## The maximum atomic spin moment and gap between filled and empty levels of lead-doped crystals

We calculated the maximum atomic spin moment and gap between filled and empty levels of 7 lead-doped crystals with r2SCAN in VASP. The table reports the results.

```
crystal    crystal structure                      defect  max. spin moment of an atom (μB)  gap between filled and empty levels (eV)
NaMgBO3                 C2/c  Pb-doped, cell of 36 atoms                              0.30                                     1.072
YGaO3                 P6_3cm  Pb-doped, cell of 30 atoms                              0.21                                     0.189
Sc4C3                  I-43d  Pb-doped, cell of 28 atoms                              0.10                                     0.124
Al8SbAs7                  C2  Pb-doped, cell of 32 atoms                              0.11                                     0.060
Na2TaO3                 C2/m  Pb-doped, cell of 36 atoms                              0.14                                     0.028
Cr2CdSe4              spinel  Pb-doped, cell of 28 atoms                              3.19                                     0.000
Al2GaInN4              P-42m  Pb-doped, cell of 32 atoms                              0.14                                     0.000
```

In these data, the gap between filled and empty levels and the maximum atomic spin moment appear unrelated. A mean gap between filled and empty levels of 0.430 eV holds for the 3 crystals that contain oxygen. The rest have a mean of 0.046 eV.